Minimum direct gaps in crystals that contain oxygen

For this comparison I took 12 crystals that contain oxygen and calculated their minimum direct gaps with LAK, using VASP. Before these calculations, I had relaxed the crystal structures with PBEsol. No calculation lies behind the mean atomic mass. The formula fixes it.

| crystal | minimum direct gap (eV) | mean atomic mass (u) |
|---|---|---|
| AlGaO3 (R32) | 5.324 | 28.9 |
| ScNbPb2O6 (P4/mmm) | 1.938 | 64.8 |
| Hf2Pb3O7 (I4/mmm) | 2.689 | 90.9 |
| SiO2 (P3_221) | 6.646 | 20.0 |
| YAlO3 (I4/mcm) | 4.368 | 32.8 |
| CuAgO (P4_322) | 0.750 | 62.5 |
| MgZnO2 (P-4m2) | 2.715 | 30.4 |
| BaFe2O4 (P6_322) | 3.184 | 44.7 |
| Zr3Hf2O10 (C2/m) | 4.316 | 52.7 |
| Ba2CdWO6 (Fm-3m) | 3.751 | 66.7 |
| HfWO5 (Pmc2_1) | 2.958 | 63.2 |
| Ba2HfTiO6 (Fm-3m) | 3.049 | 59.7 |

The minimum direct gaps range from 0.750 eV for CuAgO up to 6.646 eV for SiO2. Crystals with a higher mean atomic mass mostly turn out to have a smaller minimum direct gap.

The rule does not hold for Ba2CdWO6 compared with MgZnO2. Its mean atomic mass is higher (66.7 u versus 30.4 u), but its minimum direct gap is larger (3.751 eV versus 2.715 eV). Hf2Pb3O7 and CuAgO also go against the trend. With 90.9 u, the mean atomic mass of Hf2Pb3O7 is higher than the 62.5 u of CuAgO, but its minimum direct gap is larger, at 2.689 eV compared with 0.750 eV.